Calculated band gap, Debye temperature and volume per atom of crystals of four elements

Each row gives the calculated band gap, Debye temperature and volume per atom for one of 10 crystals of four elements. The calculations used r2SCAN, run in the unnamed plane-wave code.

| crystal | structure | band gap (eV) | elastic Debye temperature (K) | volume per atom (Å³) |
|---|---|---|---|---|
| LiCoIrSi | P3m1 | 0.0 | 515.94 | 11.1 |
| BaLaZr2O6 | Fm-3m | 0.0 | 410.61 | 14.6 |
| CuAgIrRu | P4mm | 0.0 | 368.51 | 14.2 |
| Ti4Ni3PtGe4 | P-43m | 0.4 | 443.72 | 15.5 |
| Ga4SbAsP2 | Cm | 0.5 | 362.13 | 22.9 |
| Ti4NiPt3Ge4 | P-43m | 0.8 | 364.51 | 16.9 |
| MgIn4HgS8 | F-43m | 1.4 | 267.83 | 23.0 |
| K2AlInTe4 | I-42m | 1.7 | 170.79 | 34.0 |
| Al6SbAs4P | Cm | 1.9 | 395.33 | 23.5 |
| LaYGa2O6 | P4/mmm | 3.6 | 602.96 | 11.3 |

A larger volume per atom generally goes with a lower Debye temperature. Compare Ti4Ni3PtGe4 and CuAgIrRu. The volume per atom is larger for Ti4Ni3PtGe4 (15.5 Å³) than for CuAgIrRu (14.2 Å³), while the Debye temperature is higher for Ti4Ni3PtGe4 (443.72 K) than for CuAgIrRu (368.51 K).

Another case concerns Al6SbAs4P and Ga4SbAsP2. The volume per atom is larger for Al6SbAs4P (23.5 Å³ versus 22.9 Å³), and yet the Debye temperature of Al6SbAs4P (395.33 K) is higher than that of Ga4SbAsP2 (362.13 K). At the two ends of the range in Debye temperature stand LaYGa2O6, with 602.96 K, and K2AlInTe4, with 170.79 K.